# Young's modulus, Poisson's ratio, elastic constant C33 and transverse speed of sound in crystals of space group R-3m

Here we compare 6 crystals of space group R-3m. We calculate their Young's modulus, Poisson's ratio, elastic constant C33 and transverse speed of sound with PBEsol, using Quantum ESPRESSO 7.5.

```
crystal	Young's modulus (GPa)	Poisson's ratio	C33 (GPa)	transverse speed of sound (km/s)
Ca2BrN	97.22	0.23	108.14	3.28
MgPb3S4	82.15	0.28	99.26	2.17
Ba2SbCl	33.10	0.26	22.18	1.67
Ca2AsI	52.54	0.24	51.84	2.32
BaZn	41.83	0.22	54.34	1.79
LaAgF4	50.45	0.36	65.73	1.82
```

Of all entries, Ca2BrN shows the highest Young's modulus (97.22 GPa), while Ba2SbCl shows the lowest Young's modulus (33.10 GPa). Crystals with a higher transverse speed of sound mostly have a higher Young's modulus as well. Ca2AsI and MgPb3S4 break the tendency. The transverse speed of sound is higher for Ca2AsI (2.32 km/s, against 2.17 km/s), while the Young's modulus is lower for Ca2AsI (52.54 GPa, against 82.15 GPa).